# Calculated minimum direct gaps of crystals that contain sulfur

For 16 crystals that contain sulfur, the minimum direct gaps were calculated with HSE06, using VASP, and the results are collected in the following table. The structures used here are those obtained from a previous relaxation with PBEsol. The mean atomic mass given in the table is not a result of the calculations but follows directly from the formula.

```
crystal       structure  mean atomic mass (u)  minimum direct gap (eV)
LiZnPS4             I-4                  33.1                    4.238
ZnS            wurtzite                  48.7                    3.540
Cu4SO             P-43m                  50.4                    2.404
Cd4SiS6              Cc                  60.9                    2.686
MgCdSeS            Pmm2                  61.9                    2.707
ZrHfS4           P2_1/m                  66.3                    1.745
Ge4SnTe2S3          R3m                  76.1                    0.452
Cd7Se2S5          I-4m2                  78.9                    1.926
CaZrHg2S4            Pc                  82.6                    1.712
AlInAu2S4        P222_1                  83.0                    1.704
Cd4Se3S           P-43m                  89.8                    1.700
Cd6Te2SeS3         P3m1                  92.1                    0.860
Cd2TeS              R3m                  96.1                    0.917
TaAu3S4           P-43m                 112.5                    2.126
Cd3Hg3Se5S         P3m1                 113.8                    0.604
PbS         zinc blende                 119.6                    1.806
```

Of the crystals listed, LiZnPS4 has the largest minimum direct gap, at 4.238 eV, and Ge4SnTe2S3 the smallest minimum direct gap, at 0.452 eV. As a rule, though with some exceptions, the crystals with a larger minimum direct gap are those with a lower mean atomic mass. PbS departs from this tendency. Its minimum direct gap is larger than that of Ge4SnTe2S3 (1.806 eV against 0.452 eV), yet its mean atomic mass is higher (119.6 u against 76.1 u). A similar exception is presented by TaAu3S4 and CaZrHg2S4. Of the two, TaAu3S4 has the larger minimum direct gap (2.126 eV and 1.712 eV, respectively), while its mean atomic mass of 112.5 u is nonetheless higher than the value of 82.6 u obtained for CaZrHg2S4. A calculation of this type says nothing about whether a given crystal can be made, and some of those listed here exist only on paper.